In the table, calculated values of the maximum atomic spin moment and gap between filled and empty levels are given for 10 nitrogen-doped crystals. The calculations were performed with VASP at the r2SCAN level.

| crystal | crystal structure | defect | max. spin moment of an atom (μB) | gap between filled and empty levels (eV) |
|---|---|---|---|---|
| B4C | R-3m | N-doped, cell of 60 atoms | 0.561 | 0.00 |
| Ba2ZrTiO6 | Fm-3m | N-doped, cell of 40 atoms | 0.528 | 0.00 |
| ZnCr2O4 | I4_1/amd | N-doped, cell of 28 atoms | 2.834 | 0.46 |
| MgGeSnO5 | Amm2 | N-doped, cell of 48 atoms | 0.613 | 2.03 |
| Zn3Al2S6 | R3 | N-doped, cell of 33 atoms | 0.605 | 1.83 |
| LuScAl2O6 | P-3m1 | N-doped, cell of 30 atoms | 0.464 | 0.00 |
| SnO2 | I4_1/amd | N-doped, cell of 30 atoms | 0.628 | 2.11 |
| ZnAlInSe4 | I-4 | N-doped, cell of 35 atoms | 0.564 | 0.62 |
| InBO3 | R-3c | N-doped, cell of 40 atoms | 0.600 | 2.06 |
| LiNbO3 | R3c | N-doped, cell of 40 atoms | 0.566 | 1.17 |

- A larger maximum atomic spin moment is, in most cases, accompanied by a larger gap between filled and empty levels.
- A departure from this tendency is seen for N-doped ZnCr2O4 and N-doped InBO3. Although the maximum atomic spin moment of N-doped ZnCr2O4 (2.834 μB) is larger than that of N-doped InBO3 (0.600 μB), its gap between filled and empty levels is smaller, at 0.46 eV against 2.06 eV.
- For N-doped B4C and N-doped LiNbO3, the maximum atomic spin moment is nearly identical (0.561 μB and 0.566 μB), but the gap between filled and empty levels differs markedly (0.00 eV and 1.17 eV).